# Results for crystals of space group P6_3/mmc: density, minimum optical phonon frequency and maximum zone-centre phonon frequency without LO shift

We calculated density, minimum optical phonon frequency and maximum zone-centre phonon frequency without LO shift for 7 crystals of space group P6_3/mmc with PBE in VASP, and the results are collected in the table below.

| crystal | density (g/cm³) | min. optical phonon at Γ (cm⁻¹) | max. phonon at Γ, no LO shift (cm⁻¹) |
|---|---|---|---|
| AgBiO2 | 7.6 | 17.95 | 569 |
| NbMoN2 | 8.6 | 135.34 | 600 |
| Hf2SnC | 11.6 | 50.78 | 579 |
| GaBiO3 | 7.8 | 47.16 | 650 |
| SrGa2P2 | 4.2 | 49.98 | 303 |
| CsMgCl3 | 2.9 | 30.05 | 362 |
| P2Te | 4.0 | −94.24 | 472 |

In most cases a higher density goes along with a higher maximum zone-centre phonon frequency without LO shift. Compare Hf2SnC with GaBiO3: Hf2SnC has the higher density, 11.6 g/cm³ against 7.8 g/cm³, and still its maximum zone-centre phonon frequency without LO shift is lower, 579 cm⁻¹ against 650 cm⁻¹. For density, the range runs from 2.9 g/cm³ for CsMgCl3 up to 11.6 g/cm³ for Hf2SnC. The phonon table follows the usual convention of writing imaginary frequencies as negative numbers. Any such entry means this form of the structure is not stable.